Calculated band gaps of crystals of space group R3m

Calculations with HSE03 in the unnamed plane-wave code provide the band gaps of the 8 crystals of space group R3m shown in the table below. Prior to these calculations, all structures were relaxed with PBEsol. Of the quantities listed, only the mean atomic mass is independent of the calculations, since it is fixed by the formula.

| crystal | mean atomic mass (u) | band gap (eV) |
|---|---|---|
| AlGa4P5 | 46 | 2.067 |
| GaAlAs2 | 62 | 1.582 |
| Al3InSb3As | 79 | 1.035 |
| Al2SbP | 52 | 0.952 |
| InSbAsN | 81 | 0.838 |
| Sn4TeSeS6 | 73 | 0.691 |
| Ag4Bi4Se7S | 116 | 0.565 |
| Ag4As4Se7S | 82 | 0.188 |

A larger band gap is, for the most part, accompanied by a lower mean atomic mass. One departure concerns GaAlAs2 and Al2SbP. With a band gap of 1.582 eV, GaAlAs2 exceeds Al2SbP (0.952 eV), while its mean atomic mass, at 62 u, is higher than that of Al2SbP, at 52 u.